### Crystals that contain phosphorus: formation energy and shear modulus

The table below lists the formation energy and shear modulus of 16 crystals that contain phosphorus, all calculated with PET-OMat-S in UPET 0.3.1.

| crystal | formation energy (eV/atom) | shear modulus (GPa) |
|---|---|---|
| K4ZnAsP (R3m) | −0.438 | 7.4 |
| MgCdSn2P4 (I-4) | −0.222 | 29.1 |
| Ga4InSb3P2 (R3m) | −0.178 | 29.8 |
| Cu6AsPS8 (Pm) | −0.244 | 32.9 |
| Li3Be4AgP4 (I4mm) | −0.470 | 34.2 |
| Ga3In4AsP6 (R3m) | −0.266 | 34.7 |
| AlGa2In2P5 (R3m) | −0.356 | 38.5 |
| AlGa2P2N (P3m1) | −0.373 | 50.1 |
| TaNb2P3 (P2/m) | −0.549 | 66.1 |
| Co8AsP3 (Pm) | −0.430 | 68.5 |
| Pt2BiP3 (P2_1) | −0.396 | 71.1 |
| Nb3AsP2 (Imm2) | −0.869 | 97.3 |
| Zr2PN (R-3m) | −1.478 | 103.7 |
| Ta2CrMoP4 (P3m1) | −0.723 | 119.1 |
| TaNbMoP3 (P3m1) | −0.845 | 124.3 |
| B4PN3 (Pm) | −0.599 | 240.5 |

- In this set, Ga4InSb3P2 has the highest formation energy, −0.178 eV/atom, and Zr2PN the lowest, −1.478 eV/atom.
- As a rough rule, crystals with a higher shear modulus here tend to have a lower formation energy, though not in every case.
- For Ga3In4AsP6 and K4ZnAsP, the shear modulus is 34.7 GPa and 7.4 GPa, and the formation energy is −0.266 eV/atom and −0.438 eV/atom. Here the crystal with the higher shear modulus has the higher formation energy, against the tendency.
- Averaged over the 3 crystals that contain nitrogen, the formation energy comes to −0.817 eV/atom, compared with −0.460 eV/atom for the remaining ones.